For 14 crystals that contain nitrogen, the density, elastic constant C11 and maximum zone-centre phonon frequency without LO shift were computed with MACE-MPA-0, using MACE. The results are given in the table.

| crystal | structure | density (g/cm³) | C11 (GPa) | max. phonon at Γ, no LO shift (cm⁻¹) |
|---|---|---|---|---|
| Ta4CN3 | P-3m1 | 14.92 | 448 | 526.4 |
| Ta5NbN6 | P-62m | 13.40 | 471 | 502.1 |
| Ta3Nb3C2N4 | P-3m1 | 11.19 | 450 | 556.5 |
| HfNbMo2N4 | P4/mmm | 9.75 | 430 | 622.9 |
| LiAu2N | P4/mmm | 9.53 | 147 | 564.3 |
| Nb4WC2N3 | P-6m2 | 9.44 | 643 | 603.0 |
| HfTi2N2O | I4mm | 8.27 | 421 | 562.9 |
| GaN | rock salt | 7.17 | 286 | 137.1 |
| NbCrN2 | P4/mmm | 7.16 | 306 | 444.9 |
| Ba2ZrHfN4 | P4mm | 6.71 | 146 | 683.4 |
| CrN | rock salt | 6.33 | 320 | 223.1 |
| Ga3B2SbAs3N3 | P31m | 5.57 | 126 | 560.2 |
| ScBN2 | P4/mmm | 3.77 | 447 | 595.0 |
| ScGaN2O8 | P-4 | 2.97 | 64 | 907.8 |

- Looking at the elastic constant C11 column, the largest value is 643 GPa for Nb4WC2N3 and the smallest is 64 GPa for ScGaN2O8.
- Crystals with a higher density mostly have a higher elastic constant C11 as well, though this is a tendency and not a strict rule.
- The trend does not hold for LiAu2N and ScBN2. The density is 9.53 g/cm³ for LiAu2N and 3.77 g/cm³ for ScBN2, while the elastic constant C11 is 147 GPa and 447 GPa respectively, so the elastic constant C11 of LiAu2N is lower.
- Likewise, Ta4CN3 has a higher density than Nb4WC2N3 (14.92 g/cm³ and 9.44 g/cm³), but its elastic constant C11 is lower than that of Nb4WC2N3: 448 GPa for Ta4CN3 compared with 643 GPa for Nb4WC2N3.
- Although the density of LiAu2N (9.53 g/cm³) is close to that of Nb4WC2N3 (9.44 g/cm³), their elastic constants C11 differ clearly, at 147 GPa and 643 GPa.